Calculated density, formation energy and maximum zone-centre phonon frequency without LO shift of crystals of space group R-3m that contain gold

The table below lists the density, formation energy and maximum zone-centre phonon frequency without LO shift of 14 crystals of space group R-3m that contain gold, calculated with PBEsol in the unnamed plane-wave code. Mean atomic masses were derived from the formulas, not obtained from the calculations.

```
crystal    density (g/cm³)  mean atomic mass (u)  formation energy (eV/atom)  max. phonon at Γ, no LO shift (cm⁻¹)
ScAuO2               8.399                  68.5                     -2.2621                                 661.5
AlGaAu2O4           10.004                  69.3                     -1.5710                                 715.3
NiAuO2              10.708                  71.9                     -0.5967                                 569.9
AlInAu2O4            9.763                  75.0                     -1.3821                                 692.0
NbAuN2              10.094                  79.5                     -0.4168                                 739.0
AgAu3O2             11.719                 121.8                      0.0371                                 559.4
CuAuSn              11.217                 126.4                     -0.0343                                 200.4
CuAuTe2             10.002                 128.9                      0.0042                                 146.4
InAuTe2              9.115                 141.7                     -0.1544                                 120.0
InAuSn               9.930                 143.5                     -0.2108                                 128.6
Ag3Au2              14.210                 143.5                     -0.0356                                 171.4
Ag6Au7              14.397                 155.8                      0.0516                                 222.7
AgAu4               17.573                 179.2                     -0.0199                                 166.6
AuPt                20.419                 196.0                      0.0300                                 175.4
```

The highest maximum zone-centre phonon frequency without LO shift in the table belongs to NbAuN2 (739.0 cm⁻¹), the lowest to InAuTe2 (120.0 cm⁻¹). As a general tendency, a higher maximum zone-centre phonon frequency without LO shift goes with a lower mean atomic mass in this table. One exception: AuPt has the higher maximum zone-centre phonon frequency without LO shift (175.4 cm⁻¹ against 120.0 cm⁻¹ for InAuTe2), yet its mean atomic mass (196.0 u) is higher than that of InAuTe2 (141.7 u).